This screening covers 9 crystals of space group P4/mmm. For each crystal, the formation energy and maximum zone-centre phonon frequency without LO shift were computed at the SevenNet-0+D3(BJ) level using SevenNet 0.13.0.

\begin{tabular}{lrr}
\hline
crystal & formation energy (eV/atom) & max. phonon at Γ, no LO shift (cm⁻¹) \\
\hline
K2CaH2I2 & -1.14 & 1034 \\
YScN2 & -1.93 & 507 \\
Ca2HfSnO6 & -2.81 & 822 \\
Ba3HfSn2O9 & -2.75 & 698 \\
TiSnPb2O6 & -1.94 & 742 \\
Sc2ZrPbO6 & -2.62 & 852 \\
ZrTiPb2O6 & -2.41 & 736 \\
MgSc2ZrO6 & -2.62 & 803 \\
TiAl2PbO6 & -2.30 & 927 \\
\hline
\end{tabular}

The maximum zone-centre phonon frequency without LO shift of K2CaH2I2 is the highest in this set, at 1034 cm⁻¹. At the other end, YScN2 has a maximum zone-centre phonon frequency without LO shift of 507 cm⁻¹. Knowing the formation energy of a crystal in this table does not help predict its maximum zone-centre phonon frequency without LO shift. YScN2 and TiSnPb2O6 are almost equal in formation energy. They are far apart in maximum zone-centre phonon frequency without LO shift: 507 cm⁻¹ against 742 cm⁻¹. Their values of formation energy are -1.93 eV/atom and -1.94 eV/atom.